In Quantum ESPRESSO 7.5, with PBE0, the minimum direct gaps were calculated for 9 crystals of three elements, and the table reports the results. Structures used here come from an earlier relaxation with r2SCAN. Unlike the other columns, the mean atomic mass comes from the formula rather than from the calculations.

```
crystal      structure  minimum direct gap (eV)  mean atomic mass (u)
YScO3              R3c                     6.98                  36.4
Cs3YBr6          Fm-3m                     5.95                  96.7
NaNbO3             R3m                     5.58                  32.8
ZrTiO4            C2/m                     5.34                  33.8
BaTiO3             R3m                     4.87                  46.6
BaTiO3            Amm2                     4.75                  46.6
Sc5Al3N8         P-6m2                     4.00                  26.1
ZrTiS4            C2/m                     2.25                  44.6
NaZnN     half-Heusler                     1.02                  34.1
```

The mean atomic mass gives no clear indication of the minimum direct gap here. Consider ZrTiO4 and NaZnN: the mean atomic masses are nearly equal, 33.8 u and 34.1 u, but the minimum direct gaps are 5.34 eV and 1.02 eV. Of the entries, 5 contain oxygen, and their mean minimum direct gap is 5.50 eV, compared with 3.31 eV for the remaining crystals. The largest minimum direct gap in the table belongs to YScO3 (6.98 eV), the smallest to NaZnN (1.02 eV).